## Table of density, mean nearest-neighbour distance and formation energy for crystals of two elements

Listed below are the calculated density, mean nearest-neighbour distance and formation energy of 11 crystals of two elements. The calculations were done with MACE-MPA-0 in MACE.

\begin{tabular}{lrrrr}
\hline
crystal & structure & density (g/cm³) & mean nearest-neighbour distance (Å) & formation energy (eV/atom) \\
\hline
GaSb & WC type & 6.68 & 3.1301 & 0.136 \\
Ir3Pb & Cu3Au type & 19.64 & 2.8616 & 0.432 \\
Na2S & P6\_3/mmc & 2.07 & 2.8488 & -0.979 \\
AgCl & rock salt & 5.34 & 2.8133 & -0.530 \\
TiW3 & Fm-3m & 15.47 & 2.7540 & -0.070 \\
YSi2 & P6/mmm & 4.16 & 2.6070 & -0.540 \\
Ni2Pt & Immm & 13.64 & 2.5818 & -0.068 \\
NiSn & Pnma & 8.66 & 2.5672 & -0.194 \\
Al5Co3 & Im-3m & 5.22 & 2.5252 & -0.347 \\
Ni3S4 & Fd-3m & 4.76 & 2.2196 & -0.383 \\
SiO2 & I4/mmm & 1.87 & 1.6155 & -2.972 \\
\hline
\end{tabular}

Looking down the table, one sees that the formation energy mostly follows the density: crystals with a higher density usually have a higher formation energy. The trend does not hold for TiW3 and GaSb. Although TiW3 has the higher density of the two (15.47 g/cm³ against 6.68 g/cm³), its formation energy is lower than that of GaSb (−0.070 eV/atom against 0.136 eV/atom). At the two ends of the range in formation energy are Ir3Pb, with 0.432 eV/atom, and SiO2, with −2.972 eV/atom.